Crystals of space group C2/m: calculated band gaps

This table collects optB88-vdW results for the band gaps of 6 crystals of space group C2/m. I performed the calculations with SIESTA. All structures were relaxed with r2SCAN prior to the calculations reported here. The column of mean atomic masses reflects only the composition given by each formula, not the calculations.

```
crystal  mean atomic mass (u)  band gap (eV)
YScInN3                    48           0.91
YScGaN3                    41           0.70
YScBN3                     31           0.39
YScAlN3                    34           0.38
Sc3AlN4                    27           0.34
HfTaSi4                    79           0.00
```

I find the largest band gap for YScInN3 and the smallest for HfTaSi4, at 0.91 eV and 0.00 eV respectively. No consistent trend links the mean atomic mass to the band gap among these crystals. The series YScBN3 0.39 eV, YScAlN3 0.38 eV, YScGaN3 0.70 eV, YScInN3 0.91 eV shows a band gap that changes direction along the group.